Computed Young's modulus, formation energy and maximum zone-centre phonon frequency without LO shift across crystals of space group Cm

Using GPAW with PBE, we obtained the Young's modulus, formation energy and maximum zone-centre phonon frequency without LO shift of 8 crystals of space group Cm, listed below.

| crystal | Young's modulus (GPa) | formation energy (eV/atom) | max. phonon at Γ, no LO shift (cm⁻¹) |
|---|---|---|---|
| Y2ScInN4 | 235.2 | −1.217 | 568.55 |
| Cs2Rb2Se3S3 | 14.6 | −0.824 | 443.87 |
| TaNbP2 | 283.3 | −0.999 | 417.02 |
| Al4SbAsP2 | 98.8 | −0.432 | 406.83 |
| AlIn2As2P | 81.0 | −0.338 | 397.18 |
| SiGe3Sn2 | 86.2 | 0.059 | 356.24 |
| CuAu2TeS3I | 18.3 | −0.009 | 335.08 |
| Al3Ga3Bi2SbAs3 | 71.2 | −0.191 | 301.12 |

The maximum zone-centre phonon frequency without LO shift is highest for Y2ScInN4 (568.55 cm⁻¹) and lowest for Al3Ga3Bi2SbAs3 (301.12 cm⁻¹). As a general tendency, the maximum zone-centre phonon frequency without LO shift is lower in crystals whose formation energy is higher. Compare SiGe3Sn2 and Al3Ga3Bi2SbAs3: the formation energy is higher for SiGe3Sn2 (0.059 eV/atom against −0.191 eV/atom), while the maximum zone-centre phonon frequency without LO shift of SiGe3Sn2 is higher (356.24 cm⁻¹ against 301.12 cm⁻¹).